Quantum ESPRESSO 7.5 calculations with PBEsol provided the band gaps of the 9 crystals of space group Amm2 in the table. Structural relaxation preceded these calculations and was performed with PBE. The mean atomic mass given in the table derives from the formula alone.

```
crystal	band gap (eV)	mean atomic mass (u)
ZrHfTi2Se8	0.0	83.1
Zr3HfO8	4.1	48.3
KScPb2O6	0.0	59.4
ZrHfTi2S8	0.2	51.8
KLaTi2O6	2.1	37.0
ZrHfTi2O8	2.4	41.1
YVCoCu	0.0	65.6
RbLiTa2O6	2.5	55.0
NaBTe2	0.0	72.2
```

Along ZrHfTi2O8 2.4 eV, ZrHfTi2S8 0.2 eV, ZrHfTi2Se8 0.0 eV, one element descends its group, and each step lowers the band gap. Where the band gap is larger, the mean atomic mass is mostly lower. Zr3HfO8 departs from this tendency: its band gap is larger than that of KLaTi2O6 (4.1 eV against 2.1 eV), yet its mean atomic mass is higher (48.3 u against 37.0 u). Averaged over the 5 crystals that contain oxygen, the band gap is 2.2 eV. Over the other crystals it is 0.1 eV.

Measured band gaps are usually larger than those calculated with PBEsol.